Listed below are 9 barium vacancies with their defect formation energy and maximum atomic spin moment. The values were calculated in Quantum ESPRESSO 7.5 at the PBEsol level.

| crystal | crystal structure | defect | defect formation energy (eV) | max. spin moment of an atom (μB) |
|---|---|---|---|---|
| BaSrMn2O6 | P6_3/mmc | Ba vacancy, cell of 39 atoms | 7.758 | 2.29 |
| BaMnO3 | P6_3/mmc | Ba vacancy (site 2 of 2), cell of 39 atoms | 7.877 | 2.28 |
| BaCoO3 | P6_3/mmc | Ba vacancy, cell of 29 atoms | 7.691 | 0.95 |
| BaF2 | fluorite | Ba vacancy, cell of 23 atoms | 1.911 | 0.17 |
| BaLi4P2 | I4_1/amd | Ba vacancy, cell of 27 atoms | 4.995 | 0.15 |
| BaZrO3 | cubic perovskite | Ba vacancy, cell of 34 atoms | 8.664 | 0.12 |
| BaTiO3 | cubic perovskite | Ba vacancy, cell of 34 atoms | 8.977 | 0.11 |
| Ba2H3NO6 | P-62m | Ba vacancy, cell of 23 atoms | 9.616 | 0.10 |
| BaSnO3 | cubic perovskite | Ba vacancy, cell of 34 atoms | 9.072 | 0.10 |

In most cases, a larger maximum atomic spin moment went with a lower defect formation energy. The Ba vacancy in BaSrMn2O6 and the Ba vacancy in BaF2 went against this. With a maximum atomic spin moment of 2.29 μB, the Ba vacancy in BaSrMn2O6 exceeded the Ba vacancy in BaF2, at 0.17 μB, yet the defect formation energy of the Ba vacancy in BaSrMn2O6 was 7.758 eV and thus higher than the 1.911 eV of the Ba vacancy in BaF2. No crystal in the table had a defect formation energy above that of the Ba vacancy in Ba2H3NO6, which was 9.616 eV, or below that of the Ba vacancy in BaF2, which was 1.911 eV. Energies of the defects, all neutral, were given for atoms exchanged with the pure elements.